### Crystals of space group R-3, with calculated band gaps

The data cover 7 crystals of space group R-3. Their band gaps were computed in VASP 6.6.1 at the r2SCAN+D4 level. The structures used here come from an earlier relaxation with PBE. The mean atomic mass is not a result of the calculations. It follows from the formula.

\begin{tabular}{lrr}
\hline
crystal & band gap (eV) & mean atomic mass (u) \\
\hline
Ga7CCl12 & 0.00 & 46 \\
LuAl3O6 & 5.37 & 35 \\
ZnHgC2O6 & 2.08 & 39 \\
In7CCl12 & 0.00 & 62 \\
AlGaF6 & 6.72 & 26 \\
CdHgC2O6 & 1.88 & 43 \\
Al3GaO6 & 5.36 & 25 \\
\hline
\end{tabular}

In most cases, the crystal with the larger band gap has the lower mean atomic mass. Some pairs break this pattern. LuAl3O6 and Al3GaO6 go against this tendency. LuAl3O6 has the larger band gap of the two (5.37 eV against 5.36 eV). Yet its mean atomic mass is higher (35 u against 25 u). A mean band gap of 0.99 eV holds for the 4 crystals that contain carbon. The remaining crystals give a mean of 5.82 eV.